## Volumes per atom in a set of crystals of two elements

This entry holds the volumes per atom of 15 crystals of two elements, as calculated with PBE in VASP 6.6.1. The mean atomic mass is not a calculated result. It follows directly from the formula.

<table>
<tr><th>crystal</th><th>structure</th><th>mean atomic mass (u)</th><th>volume per atom (Å³)</th></tr>
<tr><td>Rb2In</td><td>antifluorite</td><td>95</td><td>62.85</td></tr>
<tr><td>ZrBr3</td><td>P6_3/mcm</td><td>83</td><td>34.09</td></tr>
<tr><td>TeSe3</td><td>I4/mmm</td><td>91</td><td>32.26</td></tr>
<tr><td>Si6As</td><td>Pm-3m</td><td>35</td><td>30.77</td></tr>
<tr><td>Ca2P</td><td>Pm</td><td>37</td><td>29.94</td></tr>
<tr><td>Li2Ru</td><td>Pn-3m</td><td>38</td><td>26.49</td></tr>
<tr><td>OsTe</td><td>Immm</td><td>159</td><td>20.41</td></tr>
<tr><td>LaF5</td><td>P4/mmm</td><td>39</td><td>18.71</td></tr>
<tr><td>Si2P3</td><td>R-3m</td><td>30</td><td>17.14</td></tr>
<tr><td>Hf2C</td><td>rutile</td><td>123</td><td>16.43</td></tr>
<tr><td>PtIr3</td><td>Fm-3m</td><td>193</td><td>15.25</td></tr>
<tr><td>MgC2</td><td>rutile</td><td>16</td><td>12.95</td></tr>
<tr><td>HgF6</td><td>Fm-3m</td><td>45</td><td>12.69</td></tr>
<tr><td>PtH</td><td>NiAs type</td><td>98</td><td>9.23</td></tr>
<tr><td>MoH2</td><td>P6/mmm</td><td>33</td><td>6.89</td></tr>
</table>

The volume per atom is largest for Rb2In, with 62.85 Å³, and smallest for MoH2, with 6.89 Å³. Sorting by volume per atom does not bring the mean atomic masses into any recognisable order.